### Crystals that contain tellurium compared by bulk modulus, mean nearest-neighbour distance, longitudinal speed of sound and elastic constant C13

The table below lists the bulk modulus, mean nearest-neighbour distance, longitudinal speed of sound and elastic constant C13 of 10 crystals that contain tellurium, all calculated with PET-OMat-S in UPET 0.3.1.

```json
[
  {"crystal": "HgTe (wurtzite)", "bulk modulus (GPa)": 31.70, "mean nearest-neighbour distance (Å)": 2.89, "longitudinal speed of sound (km/s)": 2.589, "C13 (GPa)": 18},
  {"crystal": "CoNiTe2 (R-3m)", "bulk modulus (GPa)": 86.03, "mean nearest-neighbour distance (Å)": 2.63, "longitudinal speed of sound (km/s)": 3.639, "C13 (GPa)": 84},
  {"crystal": "LiAlTe2 (I-42d)", "bulk modulus (GPa)": 27.99, "mean nearest-neighbour distance (Å)": 2.68, "longitudinal speed of sound (km/s)": 3.421, "C13 (GPa)": 24},
  {"crystal": "GaAgTe2 (I-42d)", "bulk modulus (GPa)": 39.91, "mean nearest-neighbour distance (Å)": 2.71, "longitudinal speed of sound (km/s)": 3.281, "C13 (GPa)": 33},
  {"crystal": "CdSnTeS (P4/mmm)", "bulk modulus (GPa)": 47.82, "mean nearest-neighbour distance (Å)": 2.89, "longitudinal speed of sound (km/s)": 3.634, "C13 (GPa)": 21},
  {"crystal": "La2TeS2 (P-3m1)", "bulk modulus (GPa)": 52.76, "mean nearest-neighbour distance (Å)": 2.96, "longitudinal speed of sound (km/s)": 4.004, "C13 (GPa)": 34},
  {"crystal": "PdTe2 (CdI2 type)", "bulk modulus (GPa)": 55.03, "mean nearest-neighbour distance (Å)": 2.73, "longitudinal speed of sound (km/s)": 3.402, "C13 (GPa)": 35},
  {"crystal": "FeNiTe2 (P-3m1)", "bulk modulus (GPa)": 117.67, "mean nearest-neighbour distance (Å)": 2.60, "longitudinal speed of sound (km/s)": 4.521, "C13 (GPa)": 87},
  {"crystal": "Sc4Te (P-42_1c)", "bulk modulus (GPa)": 56.43, "mean nearest-neighbour distance (Å)": 2.90, "longitudinal speed of sound (km/s)": 4.889, "C13 (GPa)": 32},
  {"crystal": "Pt4GeTe5 (R-3m)", "bulk modulus (GPa)": 90.22, "mean nearest-neighbour distance (Å)": 2.80, "longitudinal speed of sound (km/s)": 3.479, "C13 (GPa)": 78}
]
```

Crystals with a higher bulk modulus mostly have a higher elastic constant C13 as well, although this is a tendency rather than a strict rule. Sc4Te and La2TeS2 go against this. The bulk modulus is higher for Sc4Te (56.43 GPa) than for La2TeS2 (52.76 GPa), whereas the elastic constant C13 of Sc4Te, 32 GPa, is lower than that of La2TeS2, 34 GPa. The bulk modulus is highest for FeNiTe2, at 117.67 GPa, and lowest for LiAlTe2, at 27.99 GPa.